## Calculated substitution energy and density of states near the Fermi level of point defects in crystals that contain palladium

For 8 point defects in crystals that contain palladium, the substitution energy and density of states near the Fermi level were obtained from PBEsol calculations carried out with Quantum ESPRESSO, and the results are collected in the following table.

```
crystal    crystal structure                      defect  substitution energy (eV)  DOS within 0.4 eV of the Fermi level (states/eV per atom)
Pd2SiGe               Pmc2_1  Al-doped, cell of 32 atoms                      -0.6                                                       0.26
TiPd2                 I4/mmm  Au-doped, cell of 27 atoms                       0.0                                                       0.63
PdPtTe4                P-3m1  Se-doped, cell of 24 atoms                       0.1                                                       0.43
SrPd2As2              I4/mmm  Ba-doped, cell of 25 atoms                       0.1                                                       0.44
In3Au2Pd                Cmmm  Pt-doped, cell of 36 atoms                       0.3                                                       0.37
PdSe2                   Pa-3  Cu-doped, cell of 24 atoms                       0.5                                                       0.56
Ti2Pd3Si2                R3m   W-doped, cell of 28 atoms                       3.0                                                       0.56
LaPd2Sb2              P4/nmm  Hf-doped, cell of 30 atoms                       3.3                                                       0.41
```

No clear relation between the substitution energy and the density of states near the Fermi level appears in this table. At the upper end of the range of densities of states near the Fermi level stands Au-doped TiPd2 with 0.63 states/eV per atom, and at the lower end Al-doped Pd2SiGe with 0.26 states/eV per atom. The defects are neutral, and their energies refer to atoms exchanged with the pure elements.